Results for crystals that contain barium: maximum zone-centre phonon frequency without LO shift, Poisson's ratio and Young's modulus

For 10 crystals that contain barium, we calculated maximum zone-centre phonon frequency without LO shift, Poisson's ratio and Young's modulus with MACE-MPA-0+D3(BJ) as implemented in MACE 0.3.16, and the results are collected below.

```
crystal	structure	max. phonon at Γ, no LO shift (cm⁻¹)	Poisson's ratio	Young's modulus (GPa)
Ba2ZrPbO6	Fm-3m	730	0.280	179.0
Ba3Zr2SnO9	P4/mmm	721	0.255	217.9
BaSr2Hf3O9	P-3m1	811	0.252	249.6
BaSrP4O12	P2/m	903	0.270	194.5
BaSrTi2O6	Fm-3m	783	0.240	282.2
Ba2TiPbO6	P4/mmm	670	0.264	197.4
Ba3Sn2O7	I4/mmm	599	0.271	162.2
BaSrZr2O6	Fm-3m	801	0.262	227.3
BaHfAl2O6	P4/mmm	859	0.280	245.7
Ba3Pb2O7	I4/mmm	550	0.284	115.5
```

For the Poisson's ratio, the extremes are Ba3Pb2O7 (0.284) and BaSrTi2O6 (0.240). The Young's modulus and the Poisson's ratio tend to move in opposite directions: where the Young's modulus is higher, the Poisson's ratio is mostly lower. The tendency does not hold for BaHfAl2O6 and Ba2TiPbO6. The Young's modulus is 245.7 GPa for BaHfAl2O6 and 197.4 GPa for Ba2TiPbO6, while the Poisson's ratio is 0.280 and 0.264 respectively, so the Poisson's ratio of BaHfAl2O6 is higher. Taking the 4 crystals that contain strontium on their own gives a mean Poisson's ratio of 0.256, against 0.272 for the others.

Whether all of these crystals can be made is not something these calculations show. A few of them exist only on paper.